# Calculated band gaps for crystals that contain mercury

This table covers band gaps for 10 crystals that contain mercury. The numbers come from calculations. They were run in VASP 6.6.1 with LAK. A separate method was used for the structures. They were relaxed with r2SCAN first. One column is not computed: the mean atomic mass. It is taken from the formula.

```
crystal	structure	band gap (eV)	mean atomic mass (u)
Zn3HgS4	P-43m	2.12	66
MgCd4HgS6	Cm	1.81	72
Zn2Cd3HgSe6	Cm	1.12	95
Zn2CdHgTe2Se2	Cmm2	0.77	107
HgAs2	I4_122	0.00	117
Hg7SeS6	Imm2	0.00	120
MgCdHg2Te4	Pmm2	0.71	131
Hg4Te2SeS	C2/m	0.00	146
Hg2TeSe	P3m1	0.00	152
InHgPt	P3m1	0.00	170
```

The band gap and the mean atomic mass tend to move in opposite directions. A larger band gap usually comes with a lower mean atomic mass. An exception is MgCdHg2Te4 compared with HgAs2. Its band gap is larger: 0.71 eV versus 0.00 eV. Its mean atomic mass is higher: 131 u versus 117 u. Group the crystals by whether they contain zinc. The 3 that do average 1.34 eV in band gap. The others average 0.36 eV.